The following table gives density, density of states near the Fermi level and lattice parameter a for 7 crystals of space group P-4m2 that contain silicon. The values were obtained from PBE calculations performed with Quantum ESPRESSO.

```
crystal      density (g/cm³)  DOS within 0.2 eV of the Fermi level (states/eV per atom)  a (Å)
NbSiC2                 4.824                                                       0.67   3.21
MoSiC2                 5.191                                                       0.69   3.14
La2MnCoSi2             6.091                                                       0.90   4.10
TaSiC2                 7.747                                                       0.53   3.23
Hf2CoNi3Si4            8.607                                                       0.59   3.74
Co2PdPtSi2             9.515                                                       0.50   3.90
Hf2CoPt3Si4           11.994                                                       0.56   3.90
```

The density of states near the Fermi level ranges from 0.50 states/eV per atom for Co2PdPtSi2 to 0.90 states/eV per atom for La2MnCoSi2. The table shows density of states near the Fermi level and density moving in opposite directions: where the density of states near the Fermi level is higher, the density is mostly lower. The tendency does not hold for La2MnCoSi2 compared with NbSiC2. Although the density of states near the Fermi level of La2MnCoSi2 is higher, 0.90 states/eV per atom as opposed to 0.67 states/eV per atom, its density of 6.091 g/cm³ is higher than the 4.824 g/cm³ of NbSiC2.